In this example, MACE 0.3.16 and MACE-MPA-0 were used to calculate the mean nearest-neighbour distance, formation energy and density for 11 crystals of space group Cmm2, and the results are collected in the table below. Keep in mind that the mean atomic mass needs no calculation of this kind, since the formula already fixes it.

```
crystal,mean nearest-neighbour distance (Å),mean atomic mass (u),formation energy (eV/atom),density (g/cm³)
Pd5Pt3,2.7842,139.7,-0.03,15.004
CdHg3Te2S2,2.6801,129.2,-0.24,6.745
Zr2V3W4Mo,2.6484,116.7,0.06,11.779
Cu2Ag2SO,1.9911,65.1,-0.23,5.585
ZrHf2SiO8,1.9355,50.4,-3.32,7.220
ZrCo3Ni3Si6,2.3789,47.1,-0.58,6.468
ZrCoNi5Si6,2.3812,47.1,-0.58,6.421
Zr2HfTiO8,2.0372,44.7,-3.44,5.938
Ti2Sn3O10,2.0005,40.8,-2.34,5.744
Zr2TiSiO8,1.9109,32.2,-3.14,4.785
ZrSi2GeO8,1.8317,29.0,-2.58,4.992
```

Next, compare mean atomic mass and mean nearest-neighbour distance. In this table, a higher mean atomic mass usually goes along with a larger mean nearest-neighbour distance. Not every pair follows it. Compare ZrHf2SiO8 and Zr2HfTiO8: the mean atomic mass of ZrHf2SiO8 is 50.4 u, that of Zr2HfTiO8 is 44.7 u, but for the mean nearest-neighbour distance we find 1.9355 Å for ZrHf2SiO8 and 2.0372 Å for Zr2HfTiO8, so the mean nearest-neighbour distance of ZrHf2SiO8 is smaller. A quick scan shows that the mean nearest-neighbour distance ranges from 1.8317 Å for ZrSi2GeO8 up to 2.7842 Å for Pd5Pt3.